The minimum direct gap and effective electron mass in this table rest on calculations with GLLB-SC in GPAW 26.7.0 and cover 12 crystals that contain silicon. A separate method, r2SCAN, supplies the relaxed crystal structures used here. Unlike the other columns, the mean atomic mass follows directly from the formula, not from the calculations.

| crystal | minimum direct gap (eV) | mean atomic mass (u) | electron mass (mₑ) |
|---|---|---|---|
| Si2Ge3Sn (Imm2) | 0.84 | 65.46 | 0.269 |
| SiSe2 (P6_222) | 2.04 | 62.01 | 0.207 |
| HfSiO4 (P-42_1m) | 6.12 | 45.10 | 2.418 |
| Si3Sn3N8 (P-6) | 3.01 | 39.46 | 0.310 |
| SnSiO4 (I-4) | 6.72 | 35.13 | 0.672 |
| SnSiO4 (Pc) | 6.46 | 35.13 | 0.651 |
| Ge2SiN4 (Cc) | 4.39 | 32.77 | 0.303 |
| SiGe3O8 (P2) | 4.80 | 31.16 | 0.316 |
| Si2SnO6 (C2/c) | 6.25 | 30.10 | 0.539 |
| Si2SnO6 (C222) | 6.47 | 30.10 | 0.707 |
| Si7SnC8 (P3m1) | 3.21 | 25.71 | 0.409 |
| Si11GeN16 (P1) | 6.91 | 21.63 | 0.517 |

The effective electron mass and the minimum direct gap mostly rise together: a larger effective electron mass usually comes with a larger minimum direct gap. Against the trend, the minimum direct gap of HfSiO4 is smaller than that of Si11GeN16, 6.12 eV against 6.91 eV, although its effective electron mass is larger, 2.418 mₑ against 0.517 mₑ. A mean effective electron mass of 0.884 mₑ holds for the 6 crystals that contain oxygen, against 0.336 mₑ for the rest. HfSiO4 shows the largest effective electron mass in the table, at 2.418 mₑ, while SiSe2 shows the smallest effective electron mass, at 0.207 mₑ.